# Exercise: formation energy, mean nearest-neighbour distance and density for crystals that contain tantalum

We look at 18 crystals that contain tantalum. The table gives their formation energy, mean nearest-neighbour distance and density. The values were calculated in UPET 0.3.1 with PET-MAD-S 1.6. The mean atomic mass needs no calculation of the crystal. The formula is enough. A calculation like this does not show that a crystal can be made. Some of these crystals exist only on paper.

| crystal | structure | formation energy (eV/atom) | mean atomic mass (u) | mean nearest-neighbour distance (Å) | density (g/cm³) |
|---|---|---|---|---|---|
| Hf6Ta2Si2GeC | C2 | −0.52 | 131.1 | 2.605 | 12.80 |
| TaWN | P3m1 | −0.44 | 126.3 | 2.148 | 16.41 |
| TaCu | P4/nmm | 0.08 | 122.2 | 2.652 | 13.52 |
| Ta3Nb3Ga2 | Pmm2 | −0.21 | 120.1 | 2.637 | 11.56 |
| TaGe2 | Fddd | −0.19 | 108.7 | 2.632 | 11.32 |
| TaIrSi2 | Pmn2_1 | −0.41 | 107.3 | 2.533 | 12.48 |
| HfTaAl2 | P3m1 | −0.05 | 103.4 | 2.854 | 9.52 |
| TaSe4 | P4/mcc | −0.57 | 99.4 | 2.580 | 7.19 |
| TaWN2 | P-6m2 | −0.72 | 98.2 | 2.189 | 15.60 |
| TiTa3WC5 | Imm2 | −0.64 | 83.5 | 2.198 | 12.89 |
| ZrTa2C3 | I4/mmm | −0.84 | 81.5 | 2.235 | 11.55 |
| HfTiTa2N4 | Pmm2 | −1.63 | 80.5 | 2.183 | 12.70 |
| TaWSi4 | P4/mmm | −0.35 | 79.5 | 2.628 | 9.58 |
| Ti2TaCu3 | P3m1 | 0.19 | 77.9 | 2.642 | 8.78 |
| TiTa2NbC4 | C2/m | −0.84 | 68.8 | 2.197 | 10.48 |
| TaNb2N3 | I4/mmm | −1.13 | 68.1 | 2.154 | 10.41 |
| TaNbVN3 | P-6m2 | −1.33 | 61.1 | 2.164 | 10.02 |
| TiTaNb2C4 | P4mm | −0.82 | 57.8 | 2.187 | 8.73 |

The formation energy and the mean nearest-neighbour distance mostly rise together. A crystal with a higher formation energy usually has a larger mean nearest-neighbour distance. Not every pair follows the trend. Take TaWN and ZrTa2C3, with a formation energy of −0.44 eV/atom and −0.84 eV/atom. The mean nearest-neighbour distance values are 2.148 Å and 2.235 Å. So the mean nearest-neighbour distance of TaWN is smaller, against the trend. Of all the crystals, Ti2TaCu3 has the highest formation energy. It is 0.19 eV/atom. At the other end stands HfTiTa2N4, with −1.63 eV/atom. The mean formation energy is −1.05 eV/atom for the 5 crystals that contain nitrogen. For the others it is −0.40 eV/atom.